Here are the maximum shift of a host atom and defect formation energy of 11 point defects in crystals that contain tin, as obtained from PBE+D3(BJ) calculations with the unnamed plane-wave code.

| crystal | crystal structure | defect | max. shift of a host atom (Å) | defect formation energy (eV) |
|---|---|---|---|---|
| TiSn2Se6 | P-3m1 | Li interstitial, cell of 37 atoms | 0.17 | -1.83 |
| SnPb2I6 | P-3m1 | Cu interstitial, cell of 37 atoms | 0.15 | 2.13 |
| PtSnTe4 | P2/m | Sn-on-Pt antisite, cell of 24 atoms | 0.23 | 0.97 |
| Nb3SnS8 | Imm2 | S vacancy (site 3 of 4), cell of 23 atoms | 0.47 | 2.66 |
| NbSn2Se2S4 | P3m1 | S-on-Se antisite (next to 3 Nb), cell of 36 atoms | 0.06 | -0.35 |
| Pt3SnSe7S | Pm | Pt vacancy (next to 2 S and 4 Se), cell of 23 atoms | 0.53 | 3.04 |
| HfNb2SnS8 | P3m1 | Nb interstitial, cell of 49 atoms | 2.87 | -1.37 |
| SnO | P4/nmm | Sn vacancy, +0.5% biaxial strain in the (001) plane, cell of 31 atoms | 0.19 | -0.51 |
| Pt2SnSe6 | R-3 | Sn-on-Se antisite, cell of 36 atoms | 0.15 | 0.50 |
| Zr2TiSnN4Cl4 | Fmm2 | Zr interstitial, cell of 37 atoms | 0.94 | -1.52 |
| SnSeS | P-3m1 | Sn interstitial, cell of 25 atoms | 0.27 | 0.39 |

The defect formation energy ranges from -1.83 eV for the Li interstitial in TiSn2Se6 up to 3.04 eV for the Pt vacancy in Pt3SnSe7S. Sorting by defect formation energy does not put the maximum shift of a host atom in any recognizable order. Averaged over the 3 entries that contain platinum, the defect formation energy is 1.50 eV. The remaining crystals average -0.05 eV.